Calculated maximum atomic spin moment and density of states near the Fermi level of crystals of two elements

We calculated the maximum atomic spin moment and density of states near the Fermi level of 9 crystals of two elements with TM, using VASP 6.6.1. The values are collected below. Structures come from an earlier relaxation with PBEsol.

```
crystal             max. spin moment of an atom (μB)  DOS within 0.2 eV of the Fermi level (states/eV per atom)
Fe3Ni (C2/m)                                     2.6                                                       0.87
FePb (P6/mmm)                                    2.4                                                       0.57
Fe3Sn (P6_3/mmc)                                 2.3                                                       0.60
FeSn (P6/mmm)                                    2.0                                                       0.67
Mn3Ge (Cu3Au type)                               1.8                                                       1.03
CoNi (P4/mmm)                                    1.8                                                       0.83
FeGe (P6/mmm)                                    1.5                                                       0.67
CrB2 (P6/mmm)                                    1.4                                                       0.66
FeSi (P6/mmm)                                    1.3                                                       0.61
```

At the two ends of the maximum atomic spin moment range are Fe3Ni, with 2.6 μB, and FeSi, with 1.3 μB. No clear trend connects the maximum atomic spin moment with the density of states near the Fermi level here. The maximum atomic spin moment increases step by step down the group: FeSi 1.3 μB, FeGe 1.5 μB, FeSn 2.0 μB, FePb 2.4 μB.